Values of Young's modulus, elastic constant C11 and mean nearest-neighbour distance for 7 crystals of space group P4/mmm follow. They were calculated with r2SCAN in VASP.

| crystal | Young's modulus (GPa) | C11 (GPa) | mean nearest-neighbour distance (Å) |
|---|---|---|---|
| NaLaAsI | 64.5 | 95.9 | 3.07 |
| NiSi | 81.0 | 287.6 | 2.45 |
| YBi2ClO4 | 104.7 | 180.0 | 2.39 |
| HfIr | 195.4 | 320.3 | 2.83 |
| NiPt2Sn | 208.7 | 294.7 | 2.78 |
| ZrSiCN | 374.1 | 595.4 | 2.17 |
| ZrCrN2 | 380.6 | 450.4 | 2.21 |

Crystals with a larger mean nearest-neighbour distance mostly have a lower Young's modulus. HfIr is an exception: its mean nearest-neighbour distance is larger than that of NiSi (2.83 Å against 2.45 Å), yet its Young's modulus is higher (195.4 GPa against 81.0 GPa). The mean nearest-neighbour distance ranges from 2.17 Å for ZrSiCN to 3.07 Å for NaLaAsI.